Let me start with what is in the table: 13 films with (110) faces and their ionisation energy, electron affinity and minimum direct gap, each value from a GPAW calculation with PBE0@PBE. One thing to keep in mind is that the structures were relaxed beforehand with a different method, PBEsol.

| crystal | crystal structure | film | ionisation energy (eV) | electron affinity (eV) | minimum direct gap (eV) |
|---|---|---|---|---|---|
| Si2N2O(110) | Cmc2_1 | 4.7 Å | 8.135 | 2.532 | 5.81 |
| Na2BrCl(110) | P4/mmm | 5.8 Å | 8.028 | 1.348 | 6.68 |
| Cs2PtBr6(110) | Fm-3m | 7.5 Å | 7.649 | 4.184 | 3.47 |
| ZnS(110) | zinc blende | 13.3 Å | 7.247 | 2.954 | 4.29 |
| CdS(110) | zinc blende | 8.3 Å | 7.031 | 3.695 | 3.34 |
| GaN(110) | zinc blende | 7.9 Å | 7.016 | 3.548 | 3.53 |
| InAlN2(110) | I-42d | 6.6 Å | 6.462 | 3.716 | 3.14 |
| MgZnO2(110) | – | 8 Å, Zn at the surface | 6.307 | 2.540 | 5.00 |
| ZnTe(110) | zinc blende | 4.3 Å | 6.270 | 2.313 | 4.00 |
| GaP(110) | zinc blende | 13.5 Å | 6.083 | 3.841 | 3.08 |
| SiC(110) | zinc blende | 12.3 Å, H-capped | 6.053 | 2.676 | 3.40 |
| GaAlN2(110) | P4/mmm | 6.2 Å | 5.399 | 3.085 | 3.18 |
| SiGe(110) | zinc blende | 7.8 Å, H-capped | 5.241 | 2.755 | 2.49 |

On the whole, minimum direct gap and ionisation energy go up together, in the sense that crystals whose minimum direct gap is larger mostly have a higher ionisation energy. One exception is MgZnO2(110) against Cs2PtBr6(110): MgZnO2(110) has the larger minimum direct gap (5.00 eV against 3.47 eV), yet its ionisation energy is lower, 6.307 eV against 7.649 eV. Look also at ZnTe(110) and CdS(110). With 4.00 eV against 3.34 eV, ZnTe(110) has the larger minimum direct gap, but its ionisation energy of 6.270 eV is lower than the 7.031 eV of CdS(110), so this pair breaks the tendency as well. If we look down the minimum direct gap column, Na2BrCl(110) has the largest minimum direct gap, 6.68 eV, while SiGe(110) has the smallest minimum direct gap, 2.49 eV.